Using Quantum ESPRESSO at the PBEsol level, the maximum atomic spin moment, density and volume per atom were computed for 6 crystals of space group P-31c, and the table below reports them. Unlike the other columns, the mean atomic mass comes from the formula of each crystal rather than from the calculations.

```
crystal   max. spin moment of an atom (μB)  mean atomic mass (u)  density (g/cm³)  volume per atom (Å³)
Li2MnF6                              2.377                    20            3.252                 10.37
CaLiCrF6                             2.353                    24            3.237                 12.14
Na3CrF6                              2.352                    23            2.843                 13.72
Na3CrCl6                             2.643                    33            2.312                 23.97
Na3CrBr6                             2.791                    60            3.519                 28.33
Na3CrI6                              2.977                    88            4.128                 35.50
```

Looking at the volume per atom column, Na3CrI6 stands at the top with 35.50 Å³, whereas Li2MnF6, at 10.37 Å³, has the smallest volume per atom of the table. The two properties tend to move together: where the mean atomic mass is higher, the volume per atom is usually larger too. Not every pair fits the tendency. The mean atomic mass of CaLiCrF6 (24 u) is higher than that of Na3CrF6 (23 u), but the volume per atom of CaLiCrF6, 12.14 Å³, is smaller than the 13.72 Å³ found for Na3CrF6. Averaged over the 3 crystals that contain fluorine, the volume per atom is 12.08 Å³. For the rest of the table the mean is 29.27 Å³.